### Distance to the site's neighbours and change in volume per atom of point defects in crystals that contain germanium

This table covers 13 point defects in crystals that contain germanium. For each crystal it gives the distance to the site's neighbours and change in volume per atom. The values come from calculations with LDA in the unnamed plane-wave code.

| crystal | crystal structure | defect | mean distance to neighbours (Å) | change in volume (%) |
|---|---|---|---|---|
| Si2Ge3C | Imm2 | 16.7% Bi | 2.48 | 7.259 |
| ZnCu2GeSe4 | I-4 | 25% Mn | 2.39 | 2.434 |
| GaCuGe2O6 | R3 | In-doped, cell of 40 atoms | 2.11 | 2.224 |
| SiGe3 | P3m1 | 12.5% Bi, −0.75% biaxial strain in the (0001) plane | 2.65 | 1.358 |
| ZrSiGe2O8 | C2/m | Bi-doped, cell of 48 atoms | 2.15 | 1.164 |
| Si7Ge3 | Cm | Ga-doped, cell of 30 atoms | 2.37 | 0.370 |
| GeSnSeS3 | C2/m | As-doped, cell of 24 atoms | 2.63 | 0.364 |
| Ni4Si3Ge | Pm | As-doped, cell of 32 atoms | 2.45 | 0.232 |
| Si3Ge3N8 | Imm2 | Al-doped, cell of 28 atoms | 1.86 | 0.224 |
| GeSn | zinc blende | 6.25% In | 2.59 | -0.171 |
| Si4GeSn3 | P-43m | P-doped, cell of 32 atoms | 2.36 | -0.414 |
| CoNiPd2Ge4 | Pm | 25% Ga | 2.55 | -0.534 |
| Si3Ge3Sn2C2 | R3m | Ga-doped, cell of 30 atoms | 2.10 | -2.020 |

Sort the crystals by distance to the site's neighbours. The change in volume per atom then follows no clear trend. 4 crystals in the table contain tin. Their mean change in volume per atom is -0.560 %. The mean for the others is 1.637 %. In-doped GaCuGe2O6 and Ga-doped Si3Ge3Sn2C2 have nearly the same distance to the site's neighbours: 2.11 Å and 2.10 Å. Their changes in volume per atom differ clearly: 2.224 % and -2.020 %. The change in volume per atom ranges from -2.020 % for Ga-doped Si3Ge3Sn2C2 to 7.259 % for Si2Ge3C with 16.7% Bi.